We ran rev-vdW-DF2 calculations in Quantum ESPRESSO on 9 crystals of space group R-3m that contain germanium, and what you see in the table are the resulting density and lattice parameter a.

| crystal | density (g/cm³) | a (Å) |
|---|---|---|
| GePb | 8.47 | 3.4697 |
| In2GeTe4 | 6.41 | 4.2818 |
| GePbI2F2 | 6.15 | 4.0161 |
| Al2GeTe4 | 5.48 | 3.9443 |
| GePbI2Br2 | 5.39 | 4.2823 |
| Ge | 5.16 | 4.0487 |
| GePbI2Cl2 | 5.03 | 4.2380 |
| GeSb2S4 | 4.70 | 3.4808 |
| GeP | 3.96 | 3.6529 |

If you try to match density against lattice parameter a, nothing systematic comes out here. The density spans from 3.96 g/cm³ for GeP up to 8.47 g/cm³ for GePb. Now follow one series down a group of the periodic table: GePbI2F2 6.15 g/cm³, GePbI2Cl2 5.03 g/cm³, GePbI2Br2 5.39 g/cm³. Here the density doesn't move in one direction all the way. For the density, the 4 crystals that contain lead give a mean of 6.26 g/cm³, and all the others a mean of 5.14 g/cm³.